### Calculated density and volume per atom for a set of crystals of space group P3_121

We report the density and volume per atom of 13 crystals of space group P3_121. All values were obtained from r2SCAN calculations performed with the unnamed code.

| crystal | density (g/cm³) | volume per atom (Å³) |
|---|---|---|
| S | 1.9 | 27.4 |
| TiO2 | 2.5 | 18.0 |
| Al | 2.7 | 16.5 |
| Be | 1.9 | 7.8 |
| Ti | 4.6 | 17.3 |
| Bi | 10.1 | 34.4 |
| Mg | 1.8 | 22.5 |
| SiO2 | 2.6 | 12.6 |
| W | 19.2 | 15.9 |
| Te | 5.8 | 36.4 |
| Cl | 2.0 | 28.9 |
| Ru | 10.7 | 15.6 |
| Ag | 10.2 | 17.5 |

A comparison of the density with the volume per atom yields no discernible pattern across this set. For a crystal, the density follows from dividing the mean atomic mass by the volume per atom. A factor of 1.6605 converts the result from u per Å³ to g/cm³. Among the crystals considered, Te has the largest volume per atom (36.4 Å³), while Be has the smallest (7.8 Å³). A similar density does not imply a similar volume per atom, as the case of Bi (10.1 g/cm³, 34.4 Å³) and Ag (10.2 g/cm³, 17.5 Å³) shows.